Comparing electron affinity and band gap in films with (001) faces

This table collects calculated values for 11 films with (001) faces. The properties shown are electron affinity and band gap, and every value comes from LDA calculations in CP2K 2026.2. The crystal structures used here were relaxed beforehand with a different method, PBE.

| crystal | crystal structure | film | electron affinity (eV) | band gap (eV) |
|---|---|---|---|---|
| Sc2AlN3(001) | Immm | 13.9 Å | 3.116 | 0.6 |
| AgCl(001) | rock salt | 11.2 Å | 5.211 | 0.8 |
| AlGaS3(001) | C2/m | 6.9 Å | 4.989 | 1.7 |
| TiO2(001) | C2/m | 12.7 Å | 4.909 | 2.3 |
| Si(001) | C2/m | 11.1 Å, H-capped | 3.883 | 1.1 |
| Sc4InN5(001) | I4/m | 4.5 Å | 2.942 | 1.4 |
| KSbSe2(001) | P2/c | 6.3 Å | 4.092 | 1.0 |
| CaZnF4(001) | I4_1/a | 8.4 Å | 3.920 | 4.8 |
| ZrO2(001) | I4_1/amd | 10.8 Å | 3.316 | 3.0 |
| Si2Ge(001) | C2/m | 4.5 Å, H-capped | 3.152 | 1.7 |
| MgZnO2(001) | I4_1/amd | 4.3 Å | 3.938 | 1.1 |

The crystal with the largest electron affinity is AgCl(001) (5.211 eV), and the one with the smallest electron affinity is Sc4InN5(001) (2.942 eV). In this table, the band gap and the electron affinity do not seem to be related in any clear way.